## Calculated band gaps of crystals that contain hafnium

Calculated band gaps are tabulated for 11 crystals that contain hafnium. Calculations were done with optB86b-vdW in VASP. A separate PBE+D3(BJ) relaxation preceded these calculations. The mean atomic mass is not a calculated result. It follows from the formula.

```
crystal            band gap (eV)  mean atomic mass (u)
HfPt2Te6 (C2/m)             0.00                 148.2
Hf3TeSe5 (Cm)               0.00                 117.5
HfPt2Se6 (C2/m)             0.15                 115.8
HfTeS (P3m1)                0.00                 112.7
Hf5Se7S3 (Cm)               0.41                 102.8
HfSn2Se3S3 (P3m1)           0.60                  83.2
ZrHf3Se2S6 (Pm)             0.56                  81.4
HfS2 (CdI2 type)            0.82                  80.9
HfSnSeS3 (P3m1)             0.56                  78.7
Hf2TiS6 (C2/m)              0.28                  66.4
Zr2HfS6 (C2/m)              0.68                  61.5
```

The mean band gap is 0.00 eV for the 3 crystals that contain tellurium and 0.51 eV for all others. A tendency is seen: as the mean atomic mass rises, the band gap mostly falls. Compare HfSn2Se3S3 (mean atomic mass 83.2 u, band gap 0.60 eV) with Hf2TiS6 (mean atomic mass 66.4 u, band gap 0.28 eV). HfSn2Se3S3 has the higher mean atomic mass, yet the larger band gap.